# Band gap, ionisation energy, electron affinity and mean nearest-neighbour distance in single layers

For 12 single layers, the table gives the band gap, ionisation energy, electron affinity and mean nearest-neighbour distance as calculated with PBE+D3 in CP2K 2026.2.

| crystal | band gap (eV) | ionisation energy (eV) | electron affinity (eV) | mean nearest-neighbour distance (Å) |
|---|---|---|---|---|
| MgZnCl4 | 4.524 | 8.008 | 3.484 | 2.494 |
| Bi2S3 | 1.091 | 6.670 | 5.579 | 2.805 |
| SnS2 | 1.503 | 7.089 | 5.586 | 2.612 |
| GeSe2 | 0.000 | 6.098 | 6.000 | 2.595 |
| Bi2Se3 | 0.901 | 5.965 | 5.064 | 2.924 |
| PbO | 2.549 | 4.649 | 2.100 | 2.279 |
| Bi2Te3 | 0.973 | 5.455 | 4.482 | 3.124 |
| BiSbSe3 | 0.657 | 5.646 | 4.989 | 2.861 |
| ZnSnBr6 | 1.778 | 7.224 | 5.446 | 2.650 |
| Al3BN4 | 3.265 | 5.309 | 2.044 | 1.625 |
| GeC | 2.027 | 4.459 | 2.431 | 1.869 |
| BiSbS3 | 0.741 | 6.062 | 5.321 | 2.728 |

The mean nearest-neighbour distance and the band gap mostly move in opposite directions in this table. Bi2S3 and GeSe2 break the tendency. The mean nearest-neighbour distance is larger for Bi2S3 (2.805 Å, against 2.595 Å), while the band gap is larger for Bi2S3 (1.091 eV, against 0.000 eV). Another exception appears when we compare MgZnCl4 with GeC. Although MgZnCl4 shows the larger mean nearest-neighbour distance (2.494 Å against 1.869 Å for GeC), its band gap is larger, with 4.524 eV against 2.027 eV. Splitting the table, we find a mean band gap of 0.519 eV among the 3 crystals that contain selenium and 2.050 eV among the remaining ones.